Calculations with FLEUR MaX-R8.1 at the PBEsol level furnish the band gaps of the 9 crystals that contain arsenic collected in the following table. Structural relaxation had been carried out in advance with r2SCAN. Unlike the other columns, the mean atomic mass is fixed by the formula alone and was not calculated.

```json
[
  {"crystal": "GaIn3Sb3As", "structure": "Amm2", "mean atomic mass (u)": 106.8, "band gap (eV)": 0.000},
  {"crystal": "TaNbAs4", "structure": "P2/m", "mean atomic mass (u)": 95.6, "band gap (eV)": 0.000},
  {"crystal": "ZrAs2", "structure": "Pnma", "mean atomic mass (u)": 80.4, "band gap (eV)": 0.000},
  {"crystal": "In3AsPN", "structure": "Imm2", "mean atomic mass (u)": 77.4, "band gap (eV)": 0.000},
  {"crystal": "AlInAs2", "structure": "R3m", "mean atomic mass (u)": 72.9, "band gap (eV)": 0.474},
  {"crystal": "Al3CuAs2Se2", "structure": "P-4m2", "mean atomic mass (u)": 56.5, "band gap (eV)": 0.912},
  {"crystal": "AlAs", "structure": "Pa-3", "mean atomic mass (u)": 51.0, "band gap (eV)": 0.355},
  {"crystal": "Al2GaAsP2", "structure": "P3m1", "mean atomic mass (u)": 43.4, "band gap (eV)": 1.297},
  {"crystal": "Li9SbAs2", "structure": "Immm", "mean atomic mass (u)": 27.8, "band gap (eV)": 0.918}
]
```

If one separates the 4 crystals that contain aluminium from the others, the mean band gap is 0.759 eV in the first group and 0.184 eV in the second. In most cases, the crystal with the larger band gap of a given pair is the one with the lower mean atomic mass. Compare AlInAs2 with AlAs. With 0.474 eV against 0.355 eV, AlInAs2 has a larger band gap, yet its mean atomic mass of 72.9 u is higher than the 51.0 u of AlAs.